For 13 crystals that contain indium we have calculated the maximum zone-centre phonon frequency without LO shift, estimated Vickers hardness, minimum optical phonon frequency and mean nearest-neighbour distance with PET-OMat-S+D3(BJ), using UPET, and the results are collected in the following table.

| crystal | structure | max. phonon at Γ, no LO shift (cm⁻¹) | estimated Vickers hardness (GPa) | min. optical phonon at Γ (cm⁻¹) | mean nearest-neighbour distance (Å) |
|---|---|---|---|---|---|
| In5As3P2 | C2 | 316 | 4.22 | 61.38 | 2.583 |
| AlGa2In3N6 | P3m1 | 738 | 10.77 | 51.41 | 1.998 |
| Al3In3As2P4 | Cm | 435 | 5.33 | 50.51 | 2.420 |
| Al2Ga5InP8 | Cm | 458 | 6.78 | 49.45 | 2.366 |
| AlGa2In2P5 | R3m | 445 | 5.91 | 40.70 | 2.402 |
| GaInAs2 | P3m1 | 242 | 4.44 | 40.08 | 2.513 |
| GaIn5As6 | Cm | 235 | 3.96 | 37.12 | 2.569 |
| Al2Ga5InAs8 | Cm | 366 | 5.51 | 35.78 | 2.466 |
| In4As3P | R3m | 306 | 4.01 | 34.39 | 2.610 |
| Al3In2SbAs4 | R3m | 366 | 4.50 | 33.45 | 2.532 |
| In4BSb3As2 | Cm | 552 | 3.80 | 32.67 | 2.490 |
| Al2Ga5InSb8 | Cm | 318 | 3.95 | 26.54 | 2.667 |
| Al2In4SbAs5 | Cm | 325 | 3.89 | 21.21 | 2.561 |

Of the crystals in the table, AlGa2In3N6 has the highest estimated Vickers hardness, 10.77 GPa, and In4BSb3As2 the lowest, 3.80 GPa. In most cases, a crystal with a larger mean nearest-neighbour distance has a lower estimated Vickers hardness, though this should be read as a tendency rather than a strict rule. The tendency does not hold for In5As3P2 and In4BSb3As2. With a larger mean nearest-neighbour distance (2.583 Å against 2.490 Å), In5As3P2 still has a higher estimated Vickers hardness (4.22 GPa against 3.80 GPa). A further exception appears when we compare In4As3P with Al2In4SbAs5. Although In4As3P has a larger mean nearest-neighbour distance than Al2In4SbAs5, 2.610 Å as opposed to 2.561 Å, its estimated Vickers hardness is higher, at 4.01 GPa compared with 3.89 GPa. Averaging over the 9 crystals that contain arsenic, we obtain an estimated Vickers hardness of 4.41 GPa, whereas the rest of the table gives 6.85 GPa.